Table of mean nearest-neighbour distance and density for crystals of three elements

I calculated the mean nearest-neighbour distance and density of 11 crystals of three elements with PBE, using VASP 6.6.1, and the table lists the results. Mean atomic masses are taken from the formula of each crystal. They are not calculated results.

<table>
<tr><th>crystal</th><th>structure</th><th>mean nearest-neighbour distance (Å)</th><th>density (g/cm³)</th><th>mean atomic mass (u)</th></tr>
<tr><td>Hf6AgBi2</td><td>P-62m</td><td>2.9024</td><td>13.07</td><td>177.42</td></tr>
<tr><td>ZrTi2O6</td><td>C222</td><td>1.8371</td><td>2.39</td><td>31.44</td></tr>
<tr><td>NbWSb2</td><td>P-6m2</td><td>2.7686</td><td>10.45</td><td>130.07</td></tr>
<tr><td>ZrVC2</td><td>C2/m</td><td>2.1792</td><td>6.26</td><td>41.55</td></tr>
<tr><td>Zn3Te2Se</td><td>I-4m2</td><td>2.5944</td><td>5.34</td><td>88.39</td></tr>
<tr><td>AuPO2</td><td>R-3m</td><td>2.0960</td><td>8.03</td><td>64.99</td></tr>
<tr><td>TaMoN2</td><td>R-3m</td><td>2.1848</td><td>12.00</td><td>76.23</td></tr>
<tr><td>Hf2SiC</td><td>Pmmn</td><td>2.3472</td><td>10.45</td><td>99.27</td></tr>
<tr><td>TaWN2</td><td>Pmc2_1</td><td>2.2102</td><td>15.32</td><td>98.20</td></tr>
<tr><td>Zn2AuPd</td><td>Heusler</td><td>2.7076</td><td>11.80</td><td>108.54</td></tr>
<tr><td>NiPdGe</td><td>Amm2</td><td>2.4218</td><td>9.45</td><td>79.25</td></tr>
</table>

No crystal here exceeds the density of TaWN2, which is 15.32 g/cm³, and none falls below that of ZrTi2O6, which is 2.39 g/cm³. A higher density mostly goes with a higher mean atomic mass in this table. TaWN2 has a higher density than NbWSb2 (15.32 g/cm³ against 10.45 g/cm³), yet its mean atomic mass is lower: 98.20 u against 130.07 u. Although the atoms of NbWSb2 are heavier than those of TaWN2, each occupies 20.677 Å³ against 10.647 Å³. That is why NbWSb2 is the less dense crystal. TaMoN2 and Hf2SiC depart from the tendency as well. Although TaMoN2 has the higher density of the two (12.00 g/cm³ versus 10.45 g/cm³), its mean atomic mass (76.23 u) is lower than that of Hf2SiC (99.27 u). The lower density of Hf2SiC comes from its larger volume per atom, 15.781 Å³ compared with 10.545 Å³ for TaMoN2, which outweighs the heavier atoms.

I expect PBE to give slightly too large volumes and, as a result, slightly too low densities.